Calculations with PBE, carried out in the unnamed plane-wave code, give the density and volume per atom of the 13 crystals of space group Pm-3m that contain platinum listed below. No calculation is needed for the mean atomic mass, which is given by the formula.

| crystal | mean atomic mass (u) | density (g/cm³) | volume per atom (Å³) |
|---|---|---|---|
| Ti2Pt3 | 136.2 | 11.3 | 20.1 |
| Pt2H3 | 78.6 | 10.1 | 13.0 |
| LiCo3Pt | 75.8 | 6.6 | 19.0 |
| PdPt3Si | 143.9 | 10.7 | 22.4 |
| HgPt3Ru | 177.4 | 13.2 | 22.3 |
| Ca4Pt3 | 106.5 | 6.3 | 27.9 |
| Ba3PtC | 123.8 | 6.1 | 33.5 |
| Pt3Ge5 | 118.5 | 10.9 | 18.1 |
| Cr3PtC | 72.6 | 10.6 | 11.4 |
| RbPtH6 | 35.8 | 6.9 | 8.6 |
| Pt6IrGe | 179.4 | 16.7 | 17.8 |
| ScPt3B | 128.2 | 13.8 | 15.4 |
| Hf3PtBi | 187.9 | 11.7 | 26.6 |

The density spans from 6.1 g/cm³ for Ba3PtC up to 16.7 g/cm³ for Pt6IrGe. On the whole, a higher mean atomic mass goes with a higher density in this table.

Ba3PtC and Cr3PtC run against this tendency: the mean atomic mass of Ba3PtC is higher (123.8 u against 72.6 u), yet its density is lower (6.1 g/cm³ against 10.6 g/cm³). Since density is mean atomic mass divided by volume per atom, heavier atoms can be offset by a larger volume. This is what happens for Ba3PtC, whose volume per atom is 33.5 Å³ against 11.4 Å³ for Cr3PtC, which makes Ba3PtC the less dense crystal.